**Calculated distance to the site's neighbours and gap between filled and empty levels of selenium-doped crystals that contain tellurium**

The table below holds the distance to the site's neighbours and gap between filled and empty levels of 6 selenium-doped crystals that contain tellurium, obtained from PBE calculations performed in the unnamed plane-wave code.

| crystal | crystal structure | defect | mean distance to neighbours (Å) | gap between filled and empty levels (eV) |
|---|---|---|---|---|
| ZrGeTe | P4/nmm | Se-doped, cell of 24 atoms | 3.240 | 0.00 |
| Pb3TeS2 | P-3m1 | Se-doped, cell of 24 atoms | 3.147 | 0.36 |
| Ba2YInTe5 | Cmc2_1 | Se-doped, cell of 36 atoms | 2.865 | 0.77 |
| Mg4Te3S | P3m1 | Se-doped, cell of 32 atoms | 2.617 | 1.81 |
| HgTe | P3_221 | Se-doped, cell of 24 atoms | 2.553 | 0.76 |
| Cu3TeS3Cl | Cm | Se-doped, +0.5% biaxial strain in the (11-20) plane, cell of 32 atoms | 2.381 | 0.00 |

The gap between filled and empty levels varies without a discernible dependence on the distance to the site's neighbours.